# Summary of minimum optical phonon frequency, Young's modulus and bulk modulus for crystals that contain palladium

Calculations with PET-OMat-S in UPET were carried out for 15 crystals that contain palladium, and the resulting minimum optical phonon frequency, Young's modulus and bulk modulus are collected below.

| crystal | structure | min. optical phonon at Γ (cm⁻¹) | Young's modulus (GPa) | bulk modulus (GPa) |
|---|---|---|---|---|
| Mg4ZnPd | C2/m | 49.8 | 64.8 | 50 |
| CoPdSe2 | R-3m | 71.1 | 71.9 | 85 |
| CaLaPd4Ge4 | C2/m | 38.1 | 80.6 | 90 |
| Sc2Pd2Pb | P4/mbm | 43.8 | 97.2 | 93 |
| NiPdGe4 | R-3m | 53.1 | 69.3 | 94 |
| Li3PdRu3O8 | R-3m | -144.9 | 66.3 | 101 |
| Y2AlGaPd8 | Cmmm | 36.3 | 120.3 | 127 |
| Ti4PdPt3Si8 | Pm | 56.3 | 113.0 | 130 |
| Ti3Ga2Pd3B | Amm2 | 78.0 | 148.3 | 133 |
| Pd4Si3Ge | Pm | 81.2 | 129.8 | 137 |
| Ni2PdRu2Si10 | R3m | 41.4 | 72.2 | 145 |
| Ni5Pd3Si8 | Cm | 94.8 | 155.7 | 154 |
| Co3PdSi3Ge | Pm | 127.1 | 194.6 | 168 |
| Pd3Ir | C2/c | 99.3 | 189.3 | 195 |
| PdIr4Si | P-6m2 | -72.9 | 98.6 | 271 |

The Young's modulus and the minimum optical phonon frequency tend to rise together, with a higher Young's modulus usually accompanied by a higher minimum optical phonon frequency. An exception is seen for Y2AlGaPd8 and CoPdSe2: Y2AlGaPd8 has the higher Young's modulus of the two (120.3 GPa against 71.9 GPa), yet its minimum optical phonon frequency is lower (36.3 cm⁻¹ against 71.1 cm⁻¹). Another exception is given by PdIr4Si and Mg4ZnPd. Although PdIr4Si has a higher Young's modulus than Mg4ZnPd, 98.6 GPa versus 64.8 GPa, a minimum optical phonon frequency of -72.9 cm⁻¹ is computed for it, which is lower than the 49.8 cm⁻¹ of Mg4ZnPd. A negative value in the phonon frequency table is to be read as an imaginary frequency. It shows that the structure cannot be regarded as stable in this form.